Listed below are the calculated basal-plane product of resistivity and mean free path, formation energy and shear modulus of 8 crystals of two elements. All values come from PBE+D3(BJ) calculations carried out in VASP.

| crystal | structure | basal-plane product of resistivity and mean free path (×10⁻¹⁶ Ω m²) | formation energy (eV/atom) | shear modulus (GPa) |
|---|---|---|---|---|
| TiTe2 | CdI2 type | 15.936 | −0.70 | 27.67 |
| PtSe2 | CdI2 type | 26.620 | −0.38 | 43.76 |
| GeSe2 | CdI2 type | 43.829 | −0.15 | 17.63 |
| NiTe2 | CdI2 type | 12.152 | −0.27 | 35.05 |
| TaSe2 | P6_3/mmc | 12.391 | −0.80 | 26.12 |
| TaSe2 | CdI2 type | 11.276 | −0.79 | 36.29 |
| TiSe2 | CdI2 type | 25.082 | −1.12 | 31.20 |
| NbS2 | P6_3/mmc | 10.816 | −1.17 | 23.37 |

The shear modulus ranges from 17.63 GPa for GeSe2 to 43.76 GPa for PtSe2. Within this table, the formation energy and the shear modulus appear to be unrelated.